Unnamed-code calculations with LDA gave the density and volume per atom of the 17 crystals with the fcc structure in the table.

```json
[
  {"crystal": "Ca", "density (g/cm³)": 1.75, "volume per atom (Å³)": 38.0},
  {"crystal": "Mg", "density (g/cm³)": 1.85, "volume per atom (Å³)": 21.8},
  {"crystal": "Al", "density (g/cm³)": 2.84, "volume per atom (Å³)": 15.8},
  {"crystal": "Sc", "density (g/cm³)": 3.33, "volume per atom (Å³)": 22.4},
  {"crystal": "Si", "density (g/cm³)": 3.36, "volume per atom (Å³)": 13.9},
  {"crystal": "Ti", "density (g/cm³)": 4.93, "volume per atom (Å³)": 16.1},
  {"crystal": "Y", "density (g/cm³)": 5.00, "volume per atom (Å³)": 29.5},
  {"crystal": "V", "density (g/cm³)": 6.51, "volume per atom (Å³)": 13.0},
  {"crystal": "I", "density (g/cm³)": 6.81, "volume per atom (Å³)": 30.9},
  {"crystal": "Sn", "density (g/cm³)": 7.62, "volume per atom (Å³)": 25.9},
  {"crystal": "In", "density (g/cm³)": 7.74, "volume per atom (Å³)": 24.6},
  {"crystal": "Nb", "density (g/cm³)": 8.68, "volume per atom (Å³)": 17.8},
  {"crystal": "Gd", "density (g/cm³)": 9.11, "volume per atom (Å³)": 28.7},
  {"crystal": "Ni", "density (g/cm³)": 9.72, "volume per atom (Å³)": 10.0},
  {"crystal": "Co", "density (g/cm³)": 10.18, "volume per atom (Å³)": 9.6},
  {"crystal": "Bi", "density (g/cm³)": 11.75, "volume per atom (Å³)": 29.5},
  {"crystal": "Re", "density (g/cm³)": 21.53, "volume per atom (Å³)": 14.4}
]
```

Here the volume per atom gives no clear indication of the density. Density equals the mean atomic mass divided by the volume per atom. With mass in u and volume in Å³, multiply by 1.6605 to get g/cm³. The highest density belongs to Re, at 21.53 g/cm³, and the lowest density to Ca, at 1.75 g/cm³.